**Table of density and mean nearest-neighbour distance for a set of crystals that contain ruthenium**

This report covers 6 crystals that contain ruthenium. Their density and mean nearest-neighbour distance were obtained from PBE calculations carried out in Quantum ESPRESSO and are given in the following table.

| crystal | structure | density (g/cm³) | mean nearest-neighbour distance (Å) |
|---|---|---|---|
| CuRu2 | fluorite | 9.8 | 2.4492 |
| CoNiRu6Si4 | Pm | 9.1 | 2.4066 |
| RuBiO3 | R3c | 9.6 | 2.1281 |
| RuW3 | P2/m | 17.3 | 2.7035 |
| TaRuS4 | P2_1/c | 6.7 | 2.3856 |
| Co2NiRu2Si10 | R3m | 5.3 | 2.3500 |

Among all entries, the density is highest for RuW3, with 17.3 g/cm³, and lowest for Co2NiRu2Si10, with 5.3 g/cm³. A higher density is, for the most part, accompanied by a larger mean nearest-neighbour distance. The comparison of RuBiO3 with TaRuS4 runs against this tendency. Although the density of RuBiO3 is higher, at 9.6 g/cm³ compared with 6.7 g/cm³, its mean nearest-neighbour distance of 2.1281 Å is smaller than the 2.3856 Å of TaRuS4.